Crystals that contain platinum and their longitudinal speed of sound, elastic constant C12, linear thermal expansion coefficient at 300 K and heat capacity at 300 K

Each of the 16 crystals that contain platinum below appears with its longitudinal speed of sound, elastic constant C12, linear thermal expansion coefficient at 300 K and heat capacity at 300 K, computed with PET-OMAD-S in UPET.

```
crystal,structure,longitudinal speed of sound (km/s),C12 (GPa),linear thermal expansion at 300 K (×10⁻⁶/K),isobaric heat capacity at 300 K (J/(K·mol of atoms))
ScPt,CsCl type,4.1,121.6,14.96,24.73
CuPtSb2,P-3m1,3.7,77.5,13.73,24.85
Cu3Pt,Cu3Au type,4.5,163.6,13.62,24.40
PtSn2,fluorite,3.2,77.7,12.69,24.87
Pt3Sn,Cu3Au type,4.0,173.2,10.97,24.96
InPt3,Cu3Au type,3.9,175.9,10.88,24.85
PtBi,NiAs type,3.2,95.0,10.62,24.99
PdPt,P4/mmm,4.3,156.9,10.45,24.56
PtBi2,Pa-3,3.0,69.0,10.38,24.85
Hg2Pt,P4/mmm,3.0,39.1,9.81,24.82
YPtSb,half-Heusler,4.2,71.9,9.22,24.39
PtSb2,Pa-3,4.0,68.2,7.93,24.25
CaPt5,P6/mmm,4.4,122.6,7.79,24.38
PtAs2,Pa-3,4.8,76.7,7.78,23.50
ZrPtGe,half-Heusler,4.7,119.8,6.58,23.81
LiPt2,cubic Laves,4.5,119.3,6.08,23.79
```

- For linear thermal expansion coefficient at 300 K, the extremes are ScPt with 14.96 ×10⁻⁶/K and LiPt2 with 6.08 ×10⁻⁶/K.
- On the whole, the heat capacity at 300 K follows the linear thermal expansion coefficient at 300 K, with a larger linear thermal expansion coefficient at 300 K usually accompanied by a higher heat capacity at 300 K.
- This does not hold for ScPt and PtBi. The linear thermal expansion coefficient at 300 K of ScPt is larger (14.96 ×10⁻⁶/K against 10.62 ×10⁻⁶/K), while its heat capacity at 300 K is lower (24.73 J/(K·mol of atoms) against 24.99 J/(K·mol of atoms)).
- The linear thermal expansion coefficient at 300 K rises steadily along PtAs2 7.78 ×10⁻⁶/K, PtSb2 7.93 ×10⁻⁶/K, PtBi2 10.38 ×10⁻⁶/K, where a single element is replaced by the next one down its group.